### Films with (110) faces: calculated density of states near the Fermi level and work function

Calculations with LDA in GPAW 26.7.0 give the density of states near the Fermi level and work function listed below for 9 films with (110) faces. Prior to the calculations, each crystal structure had been relaxed with r2SCAN.

| crystal | crystal structure | film | DOS within 0.2 eV of the Fermi level (states/eV per atom) | work function (eV) |
|---|---|---|---|---|
| ScZn(110) | CsCl type | 14.0 Å | 1.145 | 4.0 |
| Ag5Au4(110) | I4/mmm | 12.2 Å | 0.296 | 5.1 |
| RuMoSi(110) | half-Heusler | 10.2 Å | 0.679 | 4.7 |
| TaC(110) | zinc blende | 10.2 Å | 0.428 | 4.3 |
| AlRu(110) | CsCl type | 12.6 Å | 0.922 | 5.0 |
| Cd(110) | I4/mmm | 13.6 Å | 0.303 | 4.2 |
| YPt2Ge2(110) | P4/nmm | 8.4 Å | 0.405 | 4.5 |
| HfNbC2(110) | P4/mmm | 4.5 Å | 0.333 | 3.6 |
| Al2RhIr(110) | P4/mmm | 8.4 Å | 0.434 | 5.2 |

The work function ranges from 3.6 eV for HfNbC2(110) to 5.2 eV for Al2RhIr(110). There is no clear tendency linking the work function to the density of states near the Fermi level here. For TaC(110) and Al2RhIr(110), the density of states near the Fermi level is nearly equal (0.428 states/eV per atom and 0.434 states/eV per atom), while the work function differs markedly (4.3 eV and 5.2 eV).